The table lists the minimum direct gaps of 9 crystals that contain arsenic, calculated with LDA in Elk. A relaxation with PBEsol precedes these calculations and supplies the structures. Unlike the other columns, the mean atomic mass comes from the formula alone, not from the calculations.

```
crystal       structure  mean atomic mass (u)  minimum direct gap (eV)
Ca3AsN             Pnma                 41.83                    0.775
Al3As2P           I-4m2                 43.63                    1.723
RbMg4As2P        P4/mmm                 45.44                    1.252
TiCoAs     half-Heusler                 60.57                    2.083
In2BAsP2           Imm2                 62.89                    0.542
Ga3As2P            P3m1                 65.00                    0.628
AlInAs2             R3m                 72.91                    0.385
Ba4As2O          I4/mmm                102.17                    0.569
CsSnAs           P6_3mc                108.85                    0.492
```

Of all entries, TiCoAs has the largest minimum direct gap, at 2.083 eV, and AlInAs2 the smallest minimum direct gap, at 0.385 eV. When we move to crystals whose mean atomic mass is higher, the minimum direct gap mostly becomes smaller. Compare TiCoAs with Ca3AsN: the mean atomic mass is 60.57 u for TiCoAs and 41.83 u for Ca3AsN, while the minimum direct gap is 2.083 eV and 0.775 eV. So the crystal with the higher mean atomic mass here has the larger minimum direct gap.